Maximum atomic spin moment and maximum shift of a host atom across chlorine interstitials, as calculated

Each of the 7 chlorine interstitials in this table has its maximum atomic spin moment and maximum shift of a host atom from a PBEsol calculation run in VASP.

| crystal | crystal structure | defect | max. spin moment of an atom (μB) | max. shift of a host atom (Å) |
|---|---|---|---|---|
| La2NCl3 | Ibam | Cl interstitial, cell of 25 atoms | 0.15 | 2.861 |
| NaCl | rock salt | Cl interstitial, cell of 33 atoms | 0.34 | 1.185 |
| CsCl | CsCl type | Cl interstitial, cell of 33 atoms | 0.37 | 0.644 |
| RbCl | rock salt | Cl interstitial, cell of 33 atoms | 0.32 | 0.291 |
| Na2CdCl4 | Pbam | Cl interstitial, cell of 29 atoms | 0.36 | 0.280 |
| BaSrCl4 | P4/mmm | Cl interstitial, cell of 25 atoms | 0.35 | 0.121 |
| K2MoCl6 | Fm-3m | Cl interstitial, cell of 37 atoms | 1.73 | 0.098 |

As a rule, though not without exceptions, the maximum shift of a host atom is smaller where the maximum atomic spin moment is larger. The Cl interstitial in CsCl and the Cl interstitial in BaSrCl4 do not fit the pattern. The maximum atomic spin moment of the Cl interstitial in CsCl, 0.37 μB, is larger than that of the Cl interstitial in BaSrCl4, 0.35 μB, but its maximum shift of a host atom is larger: 0.644 Å versus 0.121 Å. The Cl interstitial in K2MoCl6 has the smallest maximum shift of a host atom in the set, 0.098 Å, while that of the Cl interstitial in La2NCl3 is the largest, at 2.861 Å.